I calculated the minimum direct gaps of 11 crystals of two elements with GLLB-SC, using GPAW 26.7.0, and collect the results in the table below. I took the crystal structures from earlier relaxations performed with LDA. The mean atomic mass column requires no calculation, as it is determined by the formula of each crystal.

\begin{tabular}{lrr}
\hline
crystal & minimum direct gap (eV) & mean atomic mass (u) \\
\hline
Si3N4 (P6\_3/m) & 7.602 & 20.0 \\
Si3N4 (P31c) & 7.705 & 20.0 \\
BP (zinc blende) & 4.124 & 20.9 \\
GeO2 (Fd-3m) & 5.834 & 34.9 \\
K2S (P6\_3/mmc) & 5.791 & 36.8 \\
ZnS (P6\_3mc) & 3.962 & 48.7 \\
SnO2 (P3\_121) & 3.741 & 50.2 \\
SiGe (P3m1) & 0.918 & 50.4 \\
Ta2O5 (Pmm2) & 4.866 & 63.1 \\
SiSn (R-3m) & 0.950 & 73.4 \\
Ag2Se (Pn-3m) & 2.946 & 98.2 \\
\hline
\end{tabular}

The minimum direct gap ranges from 0.918 eV for SiGe to 7.705 eV for Si3N4 (P31c). The minimum direct gap and the mean atomic mass broadly run against each other in this table. A larger minimum direct gap usually comes with a lower mean atomic mass. I find a departure from this tendency in K2S and BP. The minimum direct gap is 5.791 eV for K2S and 4.124 eV for BP, so it is larger for K2S, yet the mean atomic mass of K2S, 36.8 u, is higher than the 20.9 u of BP. The comparison of Ta2O5 with ZnS runs against the tendency too: the minimum direct gap is larger for Ta2O5 (4.866 eV) than for ZnS (3.962 eV), but the mean atomic mass of Ta2O5 (63.1 u) is higher than the 48.7 u I calculate for ZnS.